Calculations with vdW-DF-cx in SIESTA 5.4.2 yield the degree of spin polarisation near the Fermi level, maximum atomic spin moment and density of states near the Fermi level for 12 crystals of three elements. These values make up the table. No calculation enters the mean atomic mass. It is derived from the formula of each crystal.

| crystal | structure | mean atomic mass (u) | degree of spin polarisation (%) | max. spin moment of an atom (μB) | DOS within 0.2 eV of the Fermi level (states/eV per atom) |
|---|---|---|---|---|---|
| MnAuSb | half-Heusler | 124.6 | 39.3 | 4.28 | 0.5 |
| TiMnCo2 | Heusler | 55.2 | 48.1 | 2.89 | 0.5 |
| VCrTe4 | P2/m | 102.2 | 68.6 | 2.73 | 0.8 |
| NbCr2N3 | Immm | 39.8 | 17.3 | 2.33 | 0.3 |
| Mg2Co3O5 | I-4m2 | 30.5 | 36.3 | 2.31 | 0.7 |
| Fe4Te3Se | P4mm | 85.6 | 20.0 | 2.31 | 0.7 |
| Mn4Te3Se | P4mm | 85.2 | 58.3 | 1.69 | 0.8 |
| Co6NiPt | P4/mmm | 75.9 | 68.7 | 1.68 | 1.1 |
| LiIrF6 | R-3 | 39.1 | 99.9 | 1.17 | 0.8 |
| NiPS3 | C2/m | 37.2 | 6.5 | 0.82 | 0.7 |
| K2IrF6 | P-3m1 | 42.7 | 96.3 | 0.65 | 0.8 |
| ReWTe4 | P-6m2 | 146.7 | 21.9 | 0.44 | 0.6 |

The degree of spin polarisation near the Fermi level is highest for LiIrF6 (99.9 %). It is lowest for NiPS3 (6.5 %). The density of states near the Fermi level and the degree of spin polarisation near the Fermi level mostly rise together in this table. Compare Fe4Te3Se with TiMnCo2. The density of states near the Fermi level is 0.7 states/eV per atom for Fe4Te3Se and 0.5 states/eV per atom for TiMnCo2. The degree of spin polarisation near the Fermi level, however, is 20.0 % for Fe4Te3Se and 48.1 % for TiMnCo2, so it is lower for Fe4Te3Se.